Crystals of space group P4/mmm that contain antimony, calculated mean nearest-neighbour distance, formation energy and maximum zone-centre phonon frequency without LO shift

Calculated values of mean nearest-neighbour distance, formation energy and maximum zone-centre phonon frequency without LO shift are given below for 12 crystals of space group P4/mmm that contain antimony. All calculations used PET-OMat-S and were run in UPET.

```
crystal   mean nearest-neighbour distance (Å)  formation energy (eV/atom)  max. phonon at Γ, no LO shift (cm⁻¹)
Mg6SbPN2                                 2.30                     −0.6788                                 541.3
FeCo6Sb                                  2.49                      0.0578                                 272.5
GaInSbN                                  2.58                      0.6563                                 267.3
Ca6SbPN2                                 2.59                     −1.0782                                 471.6
InNi2Sb                                  2.77                      0.0383                                 165.6
Sr6SbPN2                                 2.78                     −0.8720                                 423.1
SbAs                                     2.92                      0.1713                                  75.5
Ba6SbPN2                                 2.97                     −0.6860                                 351.9
InSb                                     3.07                      0.0686                                 107.7
PbSb                                     3.15                      0.1159                                  81.8
BiSb                                     3.20                      0.0805                                  63.7
NaSb                                     3.31                     −0.3069                                 172.4
```

There is a general tendency for the formation energy to be lower where the maximum zone-centre phonon frequency without LO shift is higher. This does not hold for every pair. GaInSbN has the higher maximum zone-centre phonon frequency without LO shift (267.3 cm⁻¹ against 107.7 cm⁻¹ for InSb), yet its formation energy is higher: 0.6563 eV/atom against 0.0686 eV/atom. The highest formation energy belongs to GaInSbN (0.6563 eV/atom) and the lowest to Ca6SbPN2 (−1.0782 eV/atom).